The table lists 11 films with (111) faces with their surface energy and work function. All values come from LDA calculations run in GPAW.

```
crystal,crystal structure,film,surface energy (J/m²),work function (eV)
Ni(111),fcc,13.8 Å,2.521,5.5
CoSi2(111),fluorite,12.2 Å,1.786,5.2
Te(111),Pm-3m,14.5 Å,0.495,4.9
Al2Ru(111),antifluorite,13.3 Å,1.512,4.7
AuSn2(111),fluorite,15.3 Å,0.568,4.3
Al(111),fcc,14.0 Å,0.970,4.2
Li3Sb(111),Cu3Au type,9.5 Å,0.513,4.1
Mg3Cd(111),Cu3Au type,12.5 Å,0.642,4.0
Nb(111),bcc,5.6 Å,2.727,3.9
LuIn3(111),Cu3Au type,5.2 Å,0.973,3.9
LuMg3(111),Cu3Au type,13.0 Å,0.980,3.7
```

Does the surface energy follow the work function? In this table, not in any clear way. Nb(111) has the highest surface energy here, 2.727 J/m². Te(111) has the lowest, 0.495 J/m².